**Calculated elastic constant C33 and Young's modulus of crystals that contain zirconium**

This table holds 9 crystals that contain zirconium. Its columns give the elastic constant C33 and Young's modulus. All values came from MACE-MPA-0 calculations in MACE.

| crystal | C33 (GPa) | Young's modulus (GPa) |
|---|---|---|
| ZrHf4N5 (R-3m) | 404.8 | 332.9 |
| ZrHfCO (R3m) | 386.9 | 269.6 |
| ZrHfSnPb3O9 (P3m1) | 190.3 | 151.8 |
| Zr4NbN5 (R-3m) | 385.8 | 299.6 |
| Sr2ZrSnO6 (P4/mmm) | 280.5 | 210.4 |
| ZrCrSiN3 (P3m1) | 299.6 | 216.9 |
| Ca2ZrTiO6 (P4/mmm) | 322.9 | 220.1 |
| Zr3CN2 (I4/mmm) | 529.8 | 409.4 |
| Zr8O13 (R-3) | 191.2 | 81.7 |

A higher Young's modulus generally went with a higher elastic constant C33. This was a tendency, not a strict rule. Compare ZrHfSnPb3O9 with Zr8O13. The Young's modulus of ZrHfSnPb3O9 was 151.8 GPa, that of Zr8O13 was 81.7 GPa. The elastic constant C33 came to 190.3 GPa and 191.2 GPa. So the elastic constant C33 of ZrHfSnPb3O9 was lower, against the tendency. The elastic constant C33 ranged from 190.3 GPa for ZrHfSnPb3O9 to 529.8 GPa for Zr3CN2. The 5 crystals that contain oxygen had a mean elastic constant C33 of 274.4 GPa. The others averaged 405.0 GPa.